### Calculated formation energy and lattice parameter a of crystals of space group F-43m that contain oxygen

Using VASP 6.6.1 at the LDA level, the formation energy and lattice parameter a were computed for 18 crystals of space group F-43m that contain oxygen, and the table below reports them.

| crystal | formation energy (eV/atom) | a (Å) |
|---|---|---|
| BaSrZrHfO6 | -3.7268 | 8.23 |
| MgCdNi4O8 | -1.3802 | 8.24 |
| Zn4TeO7 | -1.5336 | 8.49 |
| V4BeCdO8 | -2.5061 | 8.08 |
| Hg4TeO7 | -0.5814 | 9.32 |
| CsRbW4O12 | -2.5023 | 10.27 |
| RbCaHfNbO6 | -3.2804 | 8.03 |
| Zn4SeO7 | -1.2686 | 8.33 |
| KCaHfNbO6 | -3.3111 | 7.99 |
| NaCaHfNbO6 | -3.2586 | 7.95 |
| MgAl4CdO8 | -3.1137 | 8.19 |
| SrCaZrHfO6 | -3.6435 | 8.13 |
| BaSrZrPdO6 | -2.8084 | 8.01 |
| Fe4SiGeO8 | -1.7463 | 8.16 |
| MgGa4CdO8 | -2.2538 | 8.43 |
| MgV4CdO8 | -2.4832 | 8.30 |
| CsCaHfNbO6 | -3.1984 | 8.11 |
| Al4GaCuO8 | -2.8943 | 8.01 |

Looking at the lattice parameter a column, CsRbW4O12 stands at the top with 10.27 Å, whereas NaCaHfNbO6, at 7.95 Å, has the smallest lattice parameter a of the table. The two properties tend to move together: where the lattice parameter a is larger, the formation energy is usually higher too. One exception is BaSrZrHfO6 compared with BaSrZrPdO6. Although the lattice parameter a of BaSrZrHfO6 is larger, at 8.23 Å against 8.01 Å, its formation energy of -3.7268 eV/atom is lower than the -2.8084 eV/atom of BaSrZrPdO6. With lattice parameter a values of 8.24 Å and 8.19 Å, MgCdNi4O8 and MgAl4CdO8 are close in this respect, but their formation energy values of -1.3802 eV/atom and -3.1137 eV/atom set them clearly apart.